**Crystals of space group Pm that contain oxygen: minimum direct gap, formation energy and volume per atom**

Here we look at 6 crystals of space group Pm that contain oxygen. Their minimum direct gap, formation energy and volume per atom were calculated with r2SCAN+D3(BJ), using the unnamed plane-wave code, and are collected in the table. Calculations of this kind do not tell us whether all of these crystals can be made. Some of them exist only on paper.

```
crystal    minimum direct gap (eV)  formation energy (eV/atom)  volume per atom (Å³)
Ta3NbO10                      3.26                       -3.02                 13.79
Au2C2SN2O                     2.21                        0.10                 17.58
HfTiO6                        2.64                       -2.46                 10.73
Ag2C2SN2O                     2.69                       -0.01                 16.45
Ta3VO10                       1.94                       -2.90                 13.29
Na2C2SN2O                     4.71                       -0.73                 16.48
```

The largest volume per atom in the table is that of Au2C2SN2O, at 17.58 Å³. At the other end stands HfTiO6, with 10.73 Å³. Crystals with a larger volume per atom mostly have a higher formation energy as well.

Not every pair follows this. Although Ta3NbO10 has a larger volume per atom than HfTiO6 (13.79 Å³ against 10.73 Å³), its formation energy is lower (-3.02 eV/atom against -2.46 eV/atom). A mean volume per atom of 16.84 Å³ is found for the 3 crystals that contain sulfur, and one of 12.60 Å³ for the rest.